## Films with (100) faces: ionisation energy and surface energy

Tabulated are calculated ionisation energy and surface energy (PBEsol, the unnamed code) for 16 films with (100) faces.

```
crystal,crystal structure,film,ionisation energy (eV),surface energy (J/m²)
YAl4N5(100),C2/m,17.4 Å,5.10,2.713
Hf2N2O(100),C2/m,4.4 Å,4.87,1.986
TaCrO4(100),Pmn2_1,4.5 Å,5.33,1.564
LaCoSi(100),P4/nmm,4.0 Å,3.07,1.364
Ga2O3(100),Pbcn,11.0 Å,6.61,1.240
KLaHf2O6(100),I-42m,8.5 Å,5.90,1.204
PaSb2(100),P4/nmm,8.6 Å,4.35,1.132
CaLi2SiO4(100),I-42m,7.5 Å,6.94,1.106
LaTaO4(100),I-4m2,6.0 Å,5.33,0.698
AlIn2SbP2(100),Imm2,10.5 Å,4.93,0.594
In5Sb2P3(100),I-4m2,6.5 Å,4.67,0.575
TeO2(100),P4_12_12,7.3 Å,5.79,0.435
CsRbO2(100),Imm2,6.3 Å,1.94,0.415
Cd3Hg2SeS4(100),I-4m2,8.3 Å,5.59,0.324
AgSbS(100),Pnma,18.5 Å,4.61,0.273
Pb3Te2S(100),I4/mmm,8.9 Å,4.72,0.226
```

The ionisation energy is highest for CaLi2SiO4(100), at 6.94 eV, and lowest for CsRbO2(100), at 1.94 eV. Across the table, the surface energy gives little indication of the ionisation energy.